In this section I turn to 8 crystals that contain iron. Their maximum atomic spin moments, as listed below, come from calculations with LDA that I carried out in FLEUR. The geometries come from an earlier relaxation with PBE. Note that only the mean atomic mass is not calculated here: it is determined by the formula.

| crystal | structure | max. spin moment of an atom (μB) | mean atomic mass (u) |
|---|---|---|---|
| FeNiO2 | P4/mmm | 3.643 | 36.63 |
| Fe2SeS | P2_1/m | 2.336 | 55.68 |
| FeCoNi2 | Heusler | 2.679 | 58.04 |
| FeCo7 | P4/mmm | 2.433 | 58.55 |
| HfFe2 | P6_3/mmc | 1.578 | 96.73 |
| Fe2Ni3Au3 | P-4m2 | 2.928 | 109.83 |
| FePd2Pt | Fmmm | 3.095 | 115.94 |
| Fe2Pd3Pt3 | Fmm2 | 3.065 | 127.02 |

The largest maximum atomic spin moment in the table belongs to FeNiO2 and the smallest to HfFe2. The mean atomic mass gives little indication of the maximum atomic spin moment here. The two do not appear to be related in any clear way. I have separated the 3 crystals that contain nickel from the rest. Their mean maximum atomic spin moment is 3.083 μB, against 2.501 μB for the others.